### Band gaps of crystals that contain lithium

For 15 crystals that contain lithium, the table gives the band gaps as LDA calculations in GPAW yield them. All calculations start from structures that r2SCAN had already relaxed. The mean atomic mass in the table follows from the formula and not from the calculations.

```
crystal	structure	band gap (eV)	mean atomic mass (u)
Li2MgC2O6	R-3	4.4	14
LiMg4B3N6	Im-3m	1.3	16
NaLiH2S2	Pm	3.1	16
Li3VO4	Pnma	3.8	17
Ca4LiB3N6	Im-3m	2.1	20
Li2ZrO3	C2/c	3.8	26
BaLiF3	cubic perovskite	6.5	40
NaLiY2S4	P-1	1.8	42
LiInS2	I-42d	2.0	46
LiAl3As2Se2	P-4m2	1.7	49
LiGa2Ag	P2/m	0.0	64
Li2MoGeSe6	R-3	0.0	66
SrCaLiPt	Cm	0.0	82
LiAg3	I4/mmm	0.0	83
Li2AgBi	F-43m	0.0	83
```

Of the crystals in the table, 3 contain silver. Their mean band gap is 0.0 eV, against 2.5 eV for the remainder. On the whole, the mean atomic mass falls as the band gap rises: where the band gap is larger, the mean atomic mass is mostly lower. One exception involves BaLiF3 and LiMg4B3N6. Although BaLiF3 has the larger band gap, with 6.5 eV against 1.3 eV, its mean atomic mass of 40 u is higher than that of LiMg4B3N6, 16 u.

The band gaps from LDA usually fall below the measured ones. Some of these crystals exist only on paper, and calculations of this kind do not show whether all of them can be made.